This table holds 12 single layers that contain sulfur. The minimum direct gap and effective hole mass shown for each were calculated with GLLB-SC in GPAW. All calculations start from structures relaxed with another method, PBEsol.

```
crystal        minimum direct gap (eV)  hole mass (mₑ)
MoS3                             1.241           1.360
Ga2Sb2Te2SeS3                    1.266           0.269
Bi2Sb2Te2SeS3                    1.602           0.327
BiSb3S6                          1.734           0.778
In2Sb2Te2SeS3                    2.114           0.571
SnS                              2.414           0.192
W2SeS3                           2.503           0.422
Hf2SnS6                          2.726           0.475
PbS                              2.882           0.191
As2S3                            3.774           0.640
Sn3SO6                           3.917           1.166
Pb3SO6                           4.812           1.394
```

Of all entries, Pb3SO6 has the largest minimum direct gap, at 4.812 eV, and MoS3 the smallest, at 1.241 eV. Among these crystals, knowing the effective hole mass tells me little about the minimum direct gap. If I take only the 4 crystals that contain antimony, the mean minimum direct gap is 1.679 eV. Without them it is 3.034 eV.